Below are the calculated lattice parameter c, band gap and density of 7 crystals of space group Pnnm that contain selenium. All values were obtained with PBEsol in the unnamed code. Band gaps calculated with PBEsol are usually smaller than measured ones.

```
crystal	c (Å)	band gap (eV)	density (g/cm³)
FeSe2	3.5463	0.339	7.45
NiSe2	3.6315	0.000	6.95
AlSe	3.7924	1.478	3.36
GaSe	3.8161	1.134	4.79
PtSe2	3.8790	0.000	9.55
PdSe2	3.9107	0.000	7.28
InSe	4.1297	0.272	6.31
```

- Across the table, the density generally falls as the band gap rises.
- The tendency does not hold for FeSe2 and NiSe2. The band gap of FeSe2 is larger, 0.339 eV against 0.000 eV, but its density, 7.45 g/cm³, is higher than that of NiSe2, 6.95 g/cm³.
- Down one group of the periodic table, the series NiSe2 6.95 g/cm³, PdSe2 7.28 g/cm³, PtSe2 9.55 g/cm³ shows a density that rises step by step.